For this exercise we computed the effective electron mass and band gap of 7 crystals that contain mercury with PBEsol, using SIESTA, and collected the results in the following table. All calculations start from structures that were relaxed with r2SCAN in a previous step. The mean atomic mass in the table is not a result of the calculations, since it follows directly from the chemical formula.

| crystal | structure | mean atomic mass (u) | electron mass (mₑ) | band gap (eV) |
|---|---|---|---|---|
| HgPb2B2O6 | R-3m | 66.6 | 0.4 | 1.764 |
| Ba2HgB2O6 | R-3m | 53.9 | 0.4 | 1.836 |
| Sr2HgB2O6 | R-3m | 44.9 | 0.4 | 1.564 |
| Ca2HgB2O6 | R-3m | 36.2 | 0.4 | 1.353 |
| Mg3Hg2O5 | R-3m | 55.4 | 0.2 | 0.516 |
| Mg4Hg2SeS5 | P3m1 | 61.5 | 0.1 | 0.572 |
| MgCd2Hg3S6 | P3m1 | 86.9 | 0.1 | 0.391 |

As for the band gap, the two ends of the range are marked by Ba2HgB2O6 with 1.836 eV and by MgCd2Hg3S6 with 0.391 eV. On the whole, the band gap rises along with the effective electron mass: where the effective electron mass is larger, the band gap is usually larger too. You can see an exception in Mg3Hg2O5 and Mg4Hg2SeS5: Mg3Hg2O5 has the larger effective electron mass of the two, 0.2 mₑ compared with 0.1 mₑ, and still its band gap (0.516 eV) is smaller than that of Mg4Hg2SeS5 (0.572 eV). If we split the table into the 4 crystals that contain boron and the remaining ones, the mean band gap is 1.629 eV for the first group and 0.493 eV for the second. Consider the series Ca2HgB2O6 1.353 eV, Sr2HgB2O6 1.564 eV, Ba2HgB2O6 1.836 eV, in which a single element is replaced by the next one down its group. The band gap grows at each step.